This table presents the net spin moment per atom and band gap on the k-point mesh of 8 crystals that contain chromium. The values were computed with r2SCAN using VASP 6.6.1. Before the calculations, the structures were relaxed with PBE+U. A gap below 0.1 eV counts as zero. The mean atomic mass is not a result of the calculations but follows directly from the chemical formula.

```
crystal       structure  net moment per atom (μB)  gap on the k-point mesh (eV)  mean atomic mass (u)
Cr4Bi2O9           Pbam                      0.80                          0.14                    51
Cs3Cr2O2F7         C2/c                      0.29                          0.65                    48
Cr2Fe2Sb2O9      P2_1/c                      0.00                          1.55                    40
CsRbCr2F8          Pmmn                      0.00                          2.37                    40
Cr3Ag2Se6O18        P-1                      0.28                          0.00                    39
Cr3InO6              R3                      0.90                          1.96                    37
CaTi4Cr3O12        Im-3                      0.60                          0.37                    29
K3Cr2O2F7          C2/c                      0.29                          0.64                    28
```

The band gap on the k-point mesh and the net spin moment per atom show no evident connection across these crystals. Those 3 crystals in the table that contain fluorine average 0.19 μB in net spin moment per atom, while the others average 0.52 μB.

Such calculations leave open whether every crystal listed can be made. Some exist only on paper.